Magnesium vacancies in crystals that contain arsenic: defect formation energy, maximum shift of a host atom and outward shift of the neighbours from calculation

The defect formation energy, maximum shift of a host atom and outward shift of the neighbours shown for these 7 magnesium vacancies in crystals that contain arsenic are calculated values, obtained with PBE in VASP.

| crystal | crystal structure | defect | defect formation energy (eV) | max. shift of a host atom (Å) | mean outward shift of neighbours (Å) |
|---|---|---|---|---|---|
| CaMgAsBr | Pmm2 | Mg vacancy, cell of 31 atoms | 2.574 | 0.374 | 0.37 |
| Mg2AsI | R3m | Mg vacancy (4-fold site), cell of 27 atoms | 1.474 | 0.340 | 0.34 |
| LiMgAs | half-Heusler | Mg vacancy, cell of 47 atoms | 3.253 | 0.220 | 0.10 |
| KMgAs | Pmmn | Mg vacancy, −3% biaxial strain in the (100) plane, cell of 23 atoms | 2.972 | 0.203 | 0.06 |
| Mg6SbAs3 | Cm | Mg vacancy (site 6 of 6), cell of 29 atoms | 1.974 | 0.490 | 0.05 |
| Mg3Cu3As4 | P-43m | Mg vacancy, cell of 39 atoms | 1.129 | 1.104 | -0.17 |
| MgSnAs2 | R3m | Mg vacancy, cell of 27 atoms | 2.865 | 0.470 | -0.38 |

Of all the crystals listed, the Mg vacancy in LiMgAs has the highest defect formation energy (3.253 eV) and the Mg vacancy in Mg3Cu3As4 the lowest defect formation energy (1.129 eV). Sorting the table by maximum shift of a host atom reveals a broad trend: crystals with a larger maximum shift of a host atom mostly have a lower defect formation energy. The rule does not hold for every pair. The Mg vacancy in MgSnAs2 has a larger maximum shift of a host atom than the Mg vacancy in Mg2AsI (0.470 Å against 0.340 Å), yet a higher defect formation energy (2.865 eV against 1.474 eV).

All defects here carry no charge. Their energies assume that atoms are exchanged with the pure elements.